We calculated the density of states near the Fermi level, distance to the site's neighbours and change in volume per atom of 8 point defects in crystals that contain tantalum with r2SCAN, using VASP 6.6.1, and collected the results in the table below.

```
crystal      crystal structure                      defect  DOS within 0.4 eV of the Fermi level (states/eV per atom)  mean distance to neighbours (Å)  change in volume (%)
Ta2NbC3                  P-6m2   O-doped, cell of 36 atoms                                                        0.4                            2.204                  -0.2
TaN                    WC type                      25% Nb                                                        0.1                            2.236                   0.1
Ta3Mo3N4                  P4mm                       25% O                                                        0.3                            2.228                   0.4
Hf3Ti4TaSi8                 Pm                    6.25% Al                                                        0.4                            2.650                   0.8
Ta3Cr3W2N4                P4mm                       25% C                                                        0.3                            2.194                   0.8
Ta4NbC5                   R-3m                       20% B                                                        0.3                            2.270                   1.6
Ta                         bcc                     6.25% Y                                                        1.3                            2.984                   2.7
HfTi2TaSi8                  Pm  Pb-doped, cell of 24 atoms                                                        0.3                            2.905                   6.9
```

The calculations placed Ta with 6.25% Y at the top of the range in distance to the site's neighbours, with 2.984 Å, and Ta3Cr3W2N4 with 25% C at the bottom, with 2.194 Å. The change in volume per atom tended to rise with the distance to the site's neighbours. The tendency did not hold for TaN with 25% Nb compared with Ta3Cr3W2N4 with 25% C: with a larger distance to the site's neighbours (2.236 Å against 2.194 Å), TaN with 25% Nb had a smaller change in volume per atom, 0.1 % against 0.8 %. For the 3 crystals that contain nitrogen, the mean distance to the site's neighbours came to 2.219 Å. For the remaining crystals it came to 2.603 Å.